## Calculated volume per atom and density of crystals of space group I-43d

Using LDA calculations run in VASP, the volume per atom and density were determined for 7 crystals of space group I-43d. The results are shown below. The mean atomic mass given in the table is not a calculated result but follows directly from the chemical formula.

\begin{tabular}{lrrr}
\hline
crystal & volume per atom (Å³) & density (g/cm³) & mean atomic mass (u) \\
\hline
Ba4Bi3 & 40.2 & 6.9 & 168 \\
Sr4Bi3 & 34.7 & 6.7 & 140 \\
La4Bi3 & 32.1 & 8.7 & 169 \\
Zr3As4 & 18.5 & 7.4 & 82 \\
Zr3P4 & 16.7 & 5.7 & 57 \\
Cu3As & 13.0 & 8.4 & 66 \\
Si3N4 & 9.5 & 3.5 & 20 \\
\hline
\end{tabular}

At 8.7 g/cm³, the density of La4Bi3 is highest among these crystals, and at 3.5 g/cm³, that of Si3N4 is lowest. Sorting the crystals by density reveals a general tendency for the mean atomic mass to be higher where the density is higher.

Comparing Cu3As with Ba4Bi3 shows a departure from the tendency: Cu3As has the higher density (8.4 g/cm³ versus 6.9 g/cm³) but the lower mean atomic mass (66 u versus 168 u). Ba4Bi3 is less dense than Cu3As even though its atoms are heavier. The reason is that they take up more room, with a volume per atom of 40.2 Å³ against 13.0 Å³. Since density is the mean atomic mass divided by the volume per atom, the extra room more than offsets the extra mass.